Computed density and formation energy of crystals of space group P-4m2

The values in this table are density and formation energy for 7 crystals of space group P-4m2, calculated in VASP 6.6.1 at the PBEsol level. Unlike the other columns, the mean atomic mass does not depend on the calculations. It is given by the formula.

```
crystal      density (g/cm³)  formation energy (eV/atom)  mean atomic mass (u)
Ta5Pt2W               18.391                       -0.35                 184.8
AlPtMo6               10.966                       -0.18                  99.7
La3Sc3Tl2C2            7.218                       -0.39                  98.4
Al2CuAg2Ir             8.318                       -0.07                  87.6
YGaAs2                 4.620                       -0.48                  77.1
Zr2GeSnO8              6.324                       -2.49                  41.8
NbGe3O8                5.989                       -1.78                  36.6
```

- The formation energy is highest for Al2CuAg2Ir, with -0.07 eV/atom, and lowest for Zr2GeSnO8, with -2.49 eV/atom.
- In most cases, a crystal whose mean atomic mass is higher also has a formation energy that is higher.
- The trend does not hold everywhere. Ta5Pt2W has a higher mean atomic mass than Al2CuAg2Ir (184.8 u vs. 87.6 u), and still its formation energy (-0.35 eV/atom) is lower than that of Al2CuAg2Ir (-0.07 eV/atom).